This table contains calculated gap between filled and empty levels and maximum atomic spin moment for 9 point defects in crystals that contain oxygen. Method: MGGAC. Code: VASP. The atomic positions and cell shapes come from an earlier relaxation with r2SCAN.

```json
[
  {"crystal": "AlAgO2", "crystal structure": "Pna2_1", "defect": "Zn-doped, cell of 32 atoms", "gap between filled and empty levels (eV)": 0.000, "max. spin moment of an atom (μB)": 0.1},
  {"crystal": "PbTiO3", "crystal structure": "P4mm", "defect": "Te-doped, cell of 40 atoms", "gap between filled and empty levels (eV)": 0.000, "max. spin moment of an atom (μB)": 0.3},
  {"crystal": "LiTaO3", "crystal structure": "R3c", "defect": "Pb-doped, cell of 40 atoms", "gap between filled and empty levels (eV)": 0.000, "max. spin moment of an atom (μB)": 0.1},
  {"crystal": "Ba3Nb2O8", "crystal structure": "R-3m", "defect": "Sn-doped, cell of 26 atoms", "gap between filled and empty levels (eV)": 0.000, "max. spin moment of an atom (μB)": 0.3},
  {"crystal": "MgO", "crystal structure": "rock salt", "defect": "Ga-doped, cell of 32 atoms", "gap between filled and empty levels (eV)": 0.000, "max. spin moment of an atom (μB)": 0.4},
  {"crystal": "Ta2O5", "crystal structure": "Cmmm", "defect": "25% Mo", "gap between filled and empty levels (eV)": 0.171, "max. spin moment of an atom (μB)": 0.9},
  {"crystal": "TaGa2SbO8", "crystal structure": "Cmmm", "defect": "Ga vacancy, cell of 23 atoms", "gap between filled and empty levels (eV)": 0.828, "max. spin moment of an atom (μB)": 0.7},
  {"crystal": "CaV2O6", "crystal structure": "C2/m", "defect": "Sn-doped, cell of 27 atoms", "gap between filled and empty levels (eV)": 1.472, "max. spin moment of an atom (μB)": 0.8},
  {"crystal": "SrTiO3", "crystal structure": "cubic perovskite", "defect": "Mn-doped, cell of 40 atoms", "gap between filled and empty levels (eV)": 2.099, "max. spin moment of an atom (μB)": 2.7}
]
```

The table shows a broad positive relation between maximum atomic spin moment and gap between filled and empty levels: a larger maximum atomic spin moment usually accompanies a larger gap between filled and empty levels. Counter to this, Ta2O5 with 25% Mo combines a larger maximum atomic spin moment than the Ga vacancy in TaGa2SbO8 (0.9 μB against 0.7 μB) with a smaller gap between filled and empty levels (0.171 eV against 0.828 eV).